For 11 films with (100) faces, the table gives the work function and density of states near the Fermi level as calculated with WC in GPAW. The crystal structures were relaxed beforehand with PBEsol, a different method from the one used for these values.

```
crystal	crystal structure	film	work function (eV)	DOS within 0.2 eV of the Fermi level (states/eV per atom)
NaZnSb(100)	–	11 Å, Na at the surface	3.54	0.08
HfNi4W(100)	–	8 Å, Ni at the surface	4.96	0.91
VO2(100)	P4_2/mnm	11.3 Å	5.79	0.46
MnP(100)	Pnma	5.1 Å	4.92	0.74
SnPb(100)	Pmma	11.9 Å	4.13	0.41
CeRh2P2(100)	P4/nmm	4.1 Å	4.21	1.19
Zr2Pd(100)	I4/mmm	6.6 Å	3.47	1.04
ZrTiSi2(100)	Pmn2_1	3.7 Å	4.08	0.73
PdPtSi2(100)	Pmn2_1	7.1 Å	4.84	0.38
TiGe2(100)	Fddd	6.2 Å	4.05	0.86
CoP(100)	–	8 Å, P at the surface	4.90	0.65
```

Looking at the density of states near the Fermi level column, the highest value belongs to CeRh2P2(100) (1.19 states/eV per atom) and the lowest to NaZnSb(100) (0.08 states/eV per atom). In this table, no clear link between the work function and the density of states near the Fermi level can be seen. Take SnPb(100) (work function 4.13 eV, density of states near the Fermi level 0.41 states/eV per atom) and TiGe2(100) (work function 4.05 eV, density of states near the Fermi level 0.86 states/eV per atom): nearly the same work function, but clearly different density of states near the Fermi level.